Density of states near the Fermi level and Young's modulus of crystals that contain ruthenium

The values in the table are computed ones: the density of states near the Fermi level and Young's modulus of 8 crystals that contain ruthenium, from HSE06 runs in the unnamed code.

| crystal | structure | DOS within 0.2 eV of the Fermi level (states/eV per atom) | Young's modulus (GPa) |
|---|---|---|---|
| Al3Rh2Ru | P4/mmm | 0.18 | 322.3 |
| AlRu3Mo2 | P4/mmm | 0.70 | 338.2 |
| Al2Ru | Cmcm | 0.24 | 251.7 |
| NbRuGe | P-6m2 | 0.36 | 261.5 |
| Al3Ni2Ru | P4/mmm | 0.23 | 275.8 |
| RuMoGe | P-6m2 | 0.25 | 272.1 |
| RuO2 | rutile | 0.18 | 329.5 |
| NbRuMo2 | F-43m | 0.71 | 303.0 |

AlRu3Mo2 has the highest Young's modulus in the table, at 338.2 GPa, and Al2Ru has the lowest Young's modulus, at 251.7 GPa. Knowing the Young's modulus of a crystal in this table tells you little about its density of states near the Fermi level.